### Crystals that contain tellurium: calculated band gaps

The table below collects the calculated band gaps of 7 crystals that contain tellurium, obtained with HSE06@PBE in GPAW. The structures used here had been relaxed beforehand with LDA. Only the mean atomic mass was not calculated, since it follows directly from the formula.

| crystal | mean atomic mass (u) | band gap (eV) |
|---|---|---|
| Cs2TeCl6 (Fm-3m) | 67.3 | 3.16 |
| KTlTeCl6 (P4_2/mmc) | 64.9 | 3.00 |
| Mg4Te3Se (P3m1) | 69.9 | 2.89 |
| Zn3BeCd4Te8 (Pm) | 104.7 | 1.97 |
| ZnCdTe2 (P-4m2) | 108.2 | 1.88 |
| Zn5CdTe6 (C222) | 100.4 | 1.32 |
| CdHg5Te6 (C2) | 156.7 | 0.88 |

Crystals with a higher mean atomic mass mostly have a smaller band gap. Against this tendency, Cs2TeCl6 has a higher mean atomic mass than KTlTeCl6 (67.3 u against 64.9 u) but a larger band gap (3.16 eV against 3.00 eV).